Electron affinity, minimum direct gap and ionisation energy of films with (001) faces

For 9 films with (001) faces, the electron affinity, minimum direct gap and ionisation energy were calculated with HSE06 in the unnamed plane-wave code, and the results are collected in the table. Structural relaxation was done beforehand with PBEsol, a different method from that of the calculations themselves.

```
crystal           crystal structure                     film  electron affinity (eV)  minimum direct gap (eV)  ionisation energy (eV)
Sr10Br2N5F3(001)                  –  13 Å, Br at the surface                    2.18                     2.11                   4.285
HfTiO4(001)                    P2/c                   10.1 Å                    3.17                     3.81                   6.987
ZrTiO4(001)                    P2/c                   12.7 Å                    3.22                     3.84                   7.061
Si(001)                        Cmcm         12.7 Å, H-capped                    3.59                     1.17                   4.753
BaTiS4(001)                    C2/c                   11.1 Å                    3.62                     2.29                   5.768
LuGaO3(001)                    C2/m                   17.9 Å                    4.09                     3.27                   7.357
TiO2(001)                  I4_1/amd                    9.6 Å                    4.26                     3.23                   7.139
Rh4SbAs3Te4(001)                  –  12 Å, Sb at the surface                    4.49                     0.68                   5.120
MgTaNbO6(001)               P-42_1m                    9.2 Å                    5.46                     3.31                   8.771
```

Among these crystals, the ionisation energy is highest for MgTaNbO6(001) and lowest for Sr10Br2N5F3(001), at 8.771 eV and 4.285 eV respectively. The minimum direct gap generally follows the ionisation energy. A higher ionisation energy usually comes with a larger minimum direct gap, though not in every case. LuGaO3(001) and HfTiO4(001) go against this tendency. The ionisation energy of LuGaO3(001) is higher (7.357 eV against 6.987 eV), while its minimum direct gap is smaller: 3.27 eV against 3.81 eV. Rh4SbAs3Te4(001) and Sr10Br2N5F3(001) also go against the trend. Rh4SbAs3Te4(001) has the higher ionisation energy of the two, 5.120 eV against 4.285 eV, and still its minimum direct gap is smaller, with 0.68 eV for Rh4SbAs3Te4(001) and 2.11 eV for Sr10Br2N5F3(001).